The 15 crystals that contain oxygen considered here were each calculated with PBE, using VASP 6.6.1, and their Young's modulus, birefringence and elastic constant C12 are collected in the table.

| crystal | structure | Young's modulus (GPa) | birefringence, extraordinary less ordinary index | C12 (GPa) |
|---|---|---|---|---|
| YTaSi2O8 | I-4m2 | 245.09 | 0.090 | 53.1 |
| Cs2SnH6O6 | R-3 | 13.19 | 0.026 | 14.0 |
| Ta2Zn2O7 | Fd-3m | 187.47 | 0.000 | 85.5 |
| SnSiO3 | cubic perovskite | 293.59 | 0.000 | 166.7 |
| TiSiO4 | F-43m | 71.54 | 0.000 | 99.8 |
| SrZrO3 | cubic perovskite | 225.34 | 0.000 | 73.3 |
| LaAlO3 | R-3c | 169.01 | −0.021 | 163.9 |
| LaYO3 | P3m1 | 85.05 | −0.049 | 131.1 |
| Sr2HfTiO6 | P4mm | 208.83 | −0.077 | 101.6 |
| YAlO3 | R32 | 193.59 | −0.079 | 144.9 |
| ScInO3 | R32 | 177.09 | −0.081 | 139.3 |
| MgGeO3 | R-3 | 237.74 | −0.097 | 128.3 |
| Ba2ZrTiO6 | P4mm | 210.40 | −0.103 | 85.1 |
| Y2ScAlO6 | R-3 | 196.25 | −0.132 | 126.7 |
| MgTiO3 | R3c | 198.36 | −0.133 | 115.9 |

Taken across the table, Young's modulus and birefringence vary without any evident pattern between them. With a Young's modulus of 293.59 GPa, SnSiO3 stands at the top of the set. Cs2SnH6O6 stands at the bottom, with 13.19 GPa.